### Films with (110) faces: electron affinity, ionisation energy and minimum direct gap

These 13 films with (110) faces are listed with their electron affinity, ionisation energy and minimum direct gap, which we calculated with RPBE in VASP. Structure relaxation was done first, with PBEsol, and the values here build on those structures.

| crystal | crystal structure | film | electron affinity (eV) | ionisation energy (eV) | minimum direct gap (eV) |
|---|---|---|---|---|---|
| Cd3Te2Se(110) | – | 14 Å, Se at the surface | 4.1 | 5.26 | 1.167 |
| LiAgCl2(110) | P4/mmm | 8.0 Å | 3.2 | 4.74 | 3.300 |
| AlSb(110) | zinc blende | 10.9 Å | 4.2 | 4.76 | 1.195 |
| Pb5Se4S(110) | I4/mmm | 12.1 Å | 3.2 | 4.24 | 0.998 |
| GeS2(110) | I-42d | 9.8 Å | 4.5 | 6.57 | 2.075 |
| SnO2(110) | rutile | 10.1 Å | 6.2 | 7.08 | 0.912 |
| InAs(110) | zinc blende | 6.4 Å | 4.3 | 4.78 | 0.957 |
| ZrHfO4(110) | I4_1/a | 5.4 Å | 2.2 | 5.08 | 2.903 |
| BN(110) | zinc blende | 6.4 Å | 4.1 | 6.40 | 2.632 |
| PbCl2(110) | fluorite | 9.8 Å | 3.0 | 6.61 | 3.826 |
| ZrO2(110) | I4_1/amd | 4.2 Å | 2.4 | 5.13 | 2.763 |
| TiSnS4(110) | Imma | 5.0 Å | 5.1 | 5.91 | 0.813 |
| HfNiSi(110) | half-Heusler | 4.0 Å | 3.5 | 3.73 | 0.247 |

Electron affinity and minimum direct gap roughly move against each other: where the electron affinity is larger, the minimum direct gap is mostly smaller. Compare GeS2(110) and HfNiSi(110). The electron affinity of GeS2(110) is larger (4.5 eV against 3.5 eV), but its minimum direct gap is larger (2.075 eV against 0.247 eV). BN(110) and Pb5Se4S(110) likewise go against the tendency. Although BN(110) has a larger electron affinity than Pb5Se4S(110) (4.1 eV and 3.2 eV), the minimum direct gap of BN(110) is larger (2.632 eV and 0.998 eV). Looking at electron affinity, the range runs from 2.2 eV for ZrHfO4(110) up to 6.2 eV for SnO2(110).